Table of density of states near the Fermi level and mean nearest-neighbour distance for crystals of space group P3m1

We calculated the density of states near the Fermi level and mean nearest-neighbour distance of 12 crystals of space group P3m1 with rVV10. The runs were done in VASP. The table shows the results. The calculations do not give the mean atomic mass. The formula does.

\begin{tabular}{lrrr}
\hline
crystal & DOS within 0.2 eV of the Fermi level (states/eV per atom) & mean nearest-neighbour distance (Å) & mean atomic mass (u) \\
\hline
NbReTeSe3 & 0.9 & 2.63 & 107.27 \\
TaNbTeSe3 & 1.0 & 2.67 & 106.39 \\
TaWSe3S & 0.4 & 2.57 & 105.63 \\
PtMoTe2S2 & 0.6 & 2.57 & 101.73 \\
ReMoTe2S2 & 0.5 & 2.55 & 100.25 \\
TaMoTe2S2 & 0.6 & 2.59 & 99.37 \\
Nb3GeSnC3 & 0.5 & 2.20 & 63.26 \\
Si2GeSn & 0.1 & 2.49 & 61.88 \\
TiMoSe2S2 & 0.3 & 2.49 & 60.98 \\
Si3Ge2PbC2 & 0.2 & 2.19 & 57.59 \\
Si3SnPbC3 & 0.2 & 2.08 & 55.77 \\
CdGe2SnO5 & 0.1 & 2.14 & 50.71 \\
\hline
\end{tabular}

The mean nearest-neighbour distance and the mean atomic mass tend to rise together. A larger mean nearest-neighbour distance mostly goes with a higher mean atomic mass. The tendency does not hold for TaMoTe2S2 and TaWSe3S. The mean nearest-neighbour distance of TaMoTe2S2 is larger (2.59 Å, against 2.57 Å for TaWSe3S). Its mean atomic mass is lower (99.37 u, against 105.63 u). The largest value of the mean nearest-neighbour distance is 2.67 Å, for TaNbTeSe3. The smallest is 2.08 Å, for Si3SnPbC3.